For 9 point defects in crystals that contain scandium, the defect formation energy, maximum shift of a host atom and outward shift of the neighbours were calculated with SevenNet-l3i5+D3(BJ), using SevenNet. The values are collected below.

| crystal | crystal structure | defect | defect formation energy (eV) | max. shift of a host atom (Å) | mean outward shift of neighbours (Å) |
|---|---|---|---|---|---|
| YSc3In2N6 | Pmm2 | Sc-on-In antisite (site 2 of 2), cell of 24 atoms | −4.61 | 0.05 | 0.0 |
| LiScS2 | P3m1 | Sc-on-Li antisite (4-fold site), cell of 36 atoms | 0.04 | 0.26 | 0.0 |
| Sc2Al2InN5 | R3m | In vacancy, cell of 39 atoms | 2.96 | 0.16 | 0.1 |
| Sc2Al3InN6 | Cm | In-on-Al antisite (site 2 of 3), cell of 36 atoms | 3.54 | 0.15 | 0.1 |
| ScAl2N3 | Cm | N vacancy (site 1 of 6), cell of 35 atoms | 4.37 | 0.09 | −0.1 |
| ScNbPb2O6 | Amm2 | O vacancy (next to 1 Nb), cell of 29 atoms | 4.71 | 0.61 | 0.3 |
| YScInN3 | Pmmm | Sc vacancy, cell of 23 atoms | 7.67 | 0.25 | 0.2 |
| YSc3InN5 | Imm2 | Sc vacancy (site 2 of 3), cell of 29 atoms | 8.07 | 0.19 | 0.2 |
| ScAlIn2O6 | R3 | Al vacancy, cell of 39 atoms | 11.62 | 0.20 | 0.2 |

- The defect formation energy ranges from −4.61 eV for the Sc-on-In antisite in YSc3In2N6 up to 11.62 eV for the Al vacancy in ScAlIn2O6.
- Sorting by defect formation energy roughly sorts by outward shift of the neighbours as well, in the same direction.
- This does not hold for the N vacancy in ScAl2N3 against the In vacancy in Sc2Al2InN5. With 4.37 eV its defect formation energy is higher than the 2.96 eV of the In vacancy in Sc2Al2InN5, but its outward shift of the neighbours is smaller: −0.1 Å compared with 0.1 Å.

Defect energies are given for neutral defects, with atoms exchanged with the pure elements.